For 7 crystals of space group P4/nmm that contain copper, the minimum optical phonon frequency, volume per atom, maximum zone-centre phonon frequency without LO shift and density were calculated with PET-OMat-S using UPET 0.3.1, and the results are given in the table.

```
crystal  min. optical phonon at Γ (cm⁻¹)  volume per atom (Å³)  max. phonon at Γ, no LO shift (cm⁻¹)  density (g/cm³)
NaCuS                               78.7                16.898                                   261              3.9
TiCu                               173.3                14.342                                   310              6.4
TiCuMo                             112.4                14.663                                   283              7.8
CuSn                                35.9                19.234                                   168              7.9
Nb2Cu3                              49.1                14.477                                   229              8.6
CuMo                               -79.5                14.072                                   284              9.4
CuAuAs                              27.7                17.239                                   221             10.8
```

In most cases, the minimum optical phonon frequency is lower where the density is higher. One deviation is seen for TiCu compared with NaCuS: the density is higher for TiCu (6.4 g/cm³) than for NaCuS (3.9 g/cm³), whereas the minimum optical phonon frequency of TiCu (173.3 cm⁻¹) is higher than that of NaCuS (78.7 cm⁻¹).

In the table, negative phonon frequencies denote imaginary frequencies, which indicate that the structure is not stable in this form.